# Table of band gap, shortest interatomic distance and volume per atom for crystals that contain tin

For 7 crystals that contain tin I computed the band gap, shortest interatomic distance and volume per atom using r2SCAN+rVV10 as implemented in the unnamed code. The values are collected below. The mean atomic mass is not a result of the calculations. It follows directly from the formula.

```
crystal     structure  band gap (eV)  mean atomic mass (u)  shortest distance (Å)  volume per atom (Å³)
SnO          litharge           0.00                    67                   2.22                 17.14
SnSe2    2H-MoS2 type           0.00                    92                   2.78                 25.01
SnO            P4/nmm           0.02                    67                   2.22                 17.14
SnSe         GeS type           0.89                    99                   2.76                 27.20
SnS          GeS type           1.02                    75                   2.64                 24.57
SnO              Cmce           1.64                    67                   2.14                 17.67
SnS2        CdI2 type           1.76                    61                   2.57                 23.07
```

I see the volume per atom and the shortest interatomic distance rising together in most cases: a crystal with a larger volume per atom usually has a larger shortest interatomic distance. Compare SnO (Cmce) with SnO (litharge): the first has the larger volume per atom (17.67 Å³ against 17.14 Å³) and still the smaller shortest interatomic distance (2.14 Å against 2.22 Å). I get a mean shortest interatomic distance of 2.19 Å for the 3 crystals that contain oxygen and 2.69 Å for the remaining ones.